### Summary of maximum zone-centre phonon frequency without LO shift, minimum optical phonon frequency, mean nearest-neighbour distance and formation energy for crystals of four elements

All values in the table are calculated. They cover the maximum zone-centre phonon frequency without LO shift, minimum optical phonon frequency, mean nearest-neighbour distance and formation energy of 11 crystals of four elements and come from rVV10 runs in the unnamed code.

```
crystal    structure  max. phonon at Γ, no LO shift (cm⁻¹)  min. optical phonon at Γ (cm⁻¹)  mean nearest-neighbour distance (Å)  formation energy (eV/atom)
VCuH4O4          P-1                                  3486                            94.15                               1.1784                      -1.242
GeSnTeSe         R3m                                   163                            57.85                               2.8921                      -0.291
BiSbTeSe2        R3m                                   169                            45.53                               2.9664                      -0.238
GeBiSbS4         R3m                                   270                            40.70                               2.7394                      -0.389
WSnSe2S2       P-3m1                                   344                            27.20                               2.6011                      -0.310
HfSnSe2S2       P3m1                                   306                            19.23                               2.6485                      -0.932
ScGeSb3S7       P3m1                                   308                            10.77                               2.6816                      -0.706
SnH9C3I       P2_1/m                                  3075                           -32.77                               1.2968                      -0.207
ScGe2SbS5       P3m1                                   313                           -41.66                               2.6571                      -0.829
Sr2TaBiO6       Pmm2                                   748                           -60.83                               2.1160                      -2.612
InPbAsI2       P-6m2                                   238                          -102.78                               3.0147                      -0.407
```

Of these crystals, VCuH4O4 has the highest maximum zone-centre phonon frequency without LO shift, at 3486 cm⁻¹, whilst GeSnTeSe has the lowest maximum zone-centre phonon frequency without LO shift, at 163 cm⁻¹. On the whole, the maximum zone-centre phonon frequency without LO shift is lower where the mean nearest-neighbour distance is larger. The tendency does not hold for InPbAsI2 against GeSnTeSe: the mean nearest-neighbour distance is larger for InPbAsI2 (3.0147 Å against 2.8921 Å), whereas its maximum zone-centre phonon frequency without LO shift is higher (238 cm⁻¹ against 163 cm⁻¹). Any imaginary phonon frequency is listed here as a negative number, and its presence means that this form of the structure is not stable.